Calculated distance to the site's neighbours and change in volume per atom for point defects in crystals that contain germanium

Below are the calculated distance to the site's neighbours and change in volume per atom of 8 point defects in crystals that contain germanium. The calculations used GFN1-xTB as implemented in tblite 0.8.0.

| crystal | crystal structure | defect | mean distance to neighbours (Å) | change in volume (%) |
|---|---|---|---|---|
| Si3Ge5Sn2 | Imm2 | Sb-doped, cell of 30 atoms | 2.6335 | 1.450 |
| Si3Ge3Sn2 | R3m | 16.7% Ga | 2.6337 | 0.804 |
| Ge | P6_3/mmc | Sn-doped, cell of 32 atoms | 2.6485 | 0.760 |
| SiGe | Cm | 8.33% As, −1% biaxial strain in the (10-10) plane | 2.5082 | 0.433 |
| SiGe2 | Cmcm | As-doped, cell of 24 atoms | 2.5494 | -0.062 |
| SiGe5C2 | P-42m | P-doped, cell of 32 atoms | 2.4025 | -0.819 |
| Si4GeSn3 | P2 | As-doped, cell of 32 atoms | 2.5754 | -1.329 |
| Si7GeSn2 | Cm | 3.57% B | 2.1903 | -2.668 |

There is a general tendency for a larger change in volume per atom to go with a larger distance to the site's neighbours. The comparison of Sb-doped Si3Ge5Sn2 with Sn-doped Ge runs against the tendency: the change in volume per atom of Sb-doped Si3Ge5Sn2 is larger (1.450 % against 0.760 %), whereas its distance to the site's neighbours is smaller (2.6335 Å against 2.6485 Å).